For 9 crystals of space group P6_3/mmc, product of resistivity and mean free path, density of states near the Fermi level and c-axis Drude plasma energy were calculated with PBEsol in VASP 6.6.1. The table sums up what came out.

| crystal | resistivity × mean free path (×10⁻¹⁶ Ω m²) | DOS within 0.2 eV of the Fermi level (states/eV per atom) | c-axis Drude plasma energy (eV) |
|---|---|---|---|
| Ti2Al | 11.9 | 1.1 | 3.8 |
| SrIrAs | 12.0 | 0.8 | 2.0 |
| SrRhAs | 11.2 | 0.9 | 1.9 |
| Ti2Zn | 8.9 | 1.7 | 4.5 |
| CdCuP | 16.0 | 0.3 | 4.7 |
| Ti2S | 24.9 | 0.7 | 1.8 |
| ReC2 | 6.9 | 0.4 | 7.2 |
| NiRu2 | 5.5 | 1.1 | 6.3 |
| SrPtAs | 14.7 | 0.7 | 1.6 |

Of all the crystals listed, Ti2S has the largest product of resistivity and mean free path (24.9 ×10⁻¹⁶ Ω m²) and NiRu2 the smallest (5.5 ×10⁻¹⁶ Ω m²). Sorting by c-axis Drude plasma energy mostly sorts by product of resistivity and mean free path in reverse: crystals with a higher c-axis Drude plasma energy generally show a smaller product of resistivity and mean free path. CdCuP and SrRhAs are a case where it does not hold. CdCuP has 4.7 eV for c-axis Drude plasma energy and SrRhAs has 1.9 eV, yet the product of resistivity and mean free path of CdCuP is larger, at 16.0 ×10⁻¹⁶ Ω m² against 11.2 ×10⁻¹⁶ Ω m².